For 14 point defects in crystals that contain gallium, we calculated change in volume per atom and distance to the site's neighbours with MACE-MPA-0 in MACE 0.3.16. The results are in the table.

```
crystal	crystal structure	defect	change in volume (%)	mean distance to neighbours (Å)
Ga3PN2	P6_3mc	25% C	0.7	2.02
ScAlGa2O6	R3	Mg-doped, cell of 40 atoms	-0.5	2.11
GaInN2	P3m1	Cd-doped, cell of 36 atoms	2.7	2.29
AlGa2As3	P3m1	Fe-doped, cell of 24 atoms	-0.9	2.40
GaSb	zinc blende	25% Ge	-4.8	2.50
Ga2InSb3	P3m1	8.33% Si	-2.6	2.52
MnGa4	Im-3m	Mg-doped, cell of 30 atoms	4.0	2.58
Ga2In3As4P	R3m	Hg-doped, cell of 30 atoms	0.0	2.62
Li2GaPTe	P4/mmm	Se-doped, cell of 25 atoms	1.8	2.67
Ga2Pt	antifluorite	Au-doped, cell of 24 atoms	1.1	2.68
GaInAs2	P-4m2	12.5% Sn	0.1	2.68
Ga2In4As5P	P3m1	Sn-doped, cell of 36 atoms	1.2	2.76
HfGa2Ag	P4/mmm	25% Pt	-1.5	2.88
Al2Ga3Sb5	R3m	Pb-doped, cell of 30 atoms	2.0	2.92
```

In distance to the site's neighbours, Ga3PN2 with 25% C sits at the bottom with 2.02 Å. Pb-doped Al2Ga3Sb5 sits at the top with 2.92 Å. The change in volume per atom and the distance to the site's neighbours show no clear relation in this table.